## Computed minimum optical phonon frequency, estimated Vickers hardness and longitudinal speed of sound for crystals of space group Pm

The following 17 crystals of space group Pm are shown with minimum optical phonon frequency, estimated Vickers hardness and longitudinal speed of sound. The calculations used SevenNet-0 and were run in SevenNet. The mean atomic mass comes from the chemical formula, not from the calculations.

\begin{tabular}{lrrrr}
\hline
crystal & min. optical phonon at Γ (cm⁻¹) & estimated Vickers hardness (GPa) & longitudinal speed of sound (km/s) & mean atomic mass (u) \\
\hline
Al5B3N8 & 140 & 15.9 & 10.738 & 17 \\
Si7SnC8 & 118 & 17.0 & 9.596 & 26 \\
Si3Ge2SnN8 & 88 & 10.4 & 7.786 & 33 \\
Al3BAs2P2 & 78 & 5.2 & 6.277 & 38 \\
B6Sb2AsP3 & 82 & 7.4 & 6.452 & 40 \\
Si3Ge2SnC2 & 76 & 5.6 & 5.606 & 47 \\
Al6Sb2AsP3 & 50 & 4.2 & 5.631 & 48 \\
GeSn2N4 & 38 & 5.6 & 5.093 & 52 \\
GeSn5N8 & 55 & 5.3 & 5.144 & 56 \\
Ga6Sb2AsP3 & 41 & 3.4 & 4.223 & 69 \\
AlGa3SbAs3 & 58 & 3.4 & 4.164 & 73 \\
GaIn2BAs4 & 40 & 2.9 & 3.837 & 76 \\
In8As5P3 & 46 & 3.0 & 3.799 & 87 \\
Ga3In3SbAs5 & 42 & 2.9 & 3.666 & 87 \\
Ga3InSb2As2 & 43 & 2.6 & 3.513 & 90 \\
In6Sb2AsP3 & 33 & 2.3 & 3.532 & 92 \\
In8Sb3As2P3 & 38 & 2.1 & 3.386 & 95 \\
\hline
\end{tabular}

- Crystals with a higher mean atomic mass mostly have a lower estimated Vickers hardness.
- An exception is GeSn2N4. It has a higher mean atomic mass than Al3BAs2P2 (52 u and 38 u), yet a higher estimated Vickers hardness (5.6 GPa and 5.2 GPa).
- GeSn5N8 and Al6Sb2AsP3 likewise do not follow the tendency. With 56 u, the mean atomic mass of GeSn5N8 is higher than the 48 u of Al6Sb2AsP3. Its estimated Vickers hardness of 5.3 GPa is nonetheless higher than 4.2 GPa.
- The series B6Sb2AsP3 7.4 GPa, Al6Sb2AsP3 4.2 GPa, Ga6Sb2AsP3 3.4 GPa, In6Sb2AsP3 2.3 GPa changes one element down a group. The estimated Vickers hardness decreases with every step.